Point defects in crystals that contain ruthenium, computed outward shift of the neighbours, maximum shift of a host atom and defect formation energy

Below are outward shift of the neighbours, maximum shift of a host atom and defect formation energy of 16 point defects in crystals that contain ruthenium. The values come from PET-MAD-S 1.6 calculations run in UPET 0.3.1.

```
crystal,crystal structure,defect,mean outward shift of neighbours (Å),max. shift of a host atom (Å),defect formation energy (eV)
RuMoN2,P6_3/mmc,"Ru vacancy, cell of 31 atoms",0.0,0.082,-3.331
Al4RuOs,C2/m,"Ru-on-Os antisite, cell of 36 atoms",0.0,0.013,-0.426
Nb3Ru,P4/mmm,"Ru-on-Nb antisite (next to 4 Nb and 4 Ru), cell of 32 atoms",0.0,0.055,0.229
Al12CoRu,Amm2,"Al vacancy (next to 10 Al and 1 Ru), cell of 27 atoms",-0.1,0.283,0.359
SrRuBi2,I4/mmm,"Bi vacancy (8-fold site), cell of 31 atoms",-0.1,1.165,0.884
LaAlRu,Imma,"Ru vacancy, +2.25% biaxial strain in the (001) plane, cell of 23 atoms",0.0,0.198,0.974
AlCuRu,Fmmm,"Ru-on-Al antisite, cell of 24 atoms",0.1,0.325,1.026
Al2RhRu,P4/mmm,"Ru vacancy, cell of 31 atoms",0.0,0.026,1.634
Al4CuRu,P4/mmm,"Cu-on-Ru antisite, cell of 24 atoms",0.0,0.021,1.687
Ti2TaRu3,P4/mmm,"Ru-on-Ti antisite, cell of 24 atoms",0.1,0.224,2.369
RuAsP,Pmn2_1,"As vacancy, cell of 23 atoms",0.1,0.272,2.489
LaRuSi,P4/nmm,"La vacancy, cell of 23 atoms",0.0,0.074,2.763
TiRu,CsCl type,"Ti-on-Ru antisite, cell of 32 atoms",0.0,0.019,3.646
Al3CoRhRu,Amm2,"Al vacancy (next to 2 Co, 4 Rh and 2 Ru), cell of 23 atoms",0.0,0.047,3.939
YRu3B2,P6/mmm,"Y vacancy, cell of 35 atoms",0.0,0.418,4.098
TiAlRu2,Heusler,"Ti vacancy, cell of 31 atoms",-0.1,0.054,5.694
```

Of all entries, the Bi vacancy in SrRuBi2 shows the largest maximum shift of a host atom (1.165 Å) and the Ru-on-Os antisite in Al4RuOs the smallest (0.013 Å). Defect formation energy and maximum shift of a host atom show no clear relation in this table.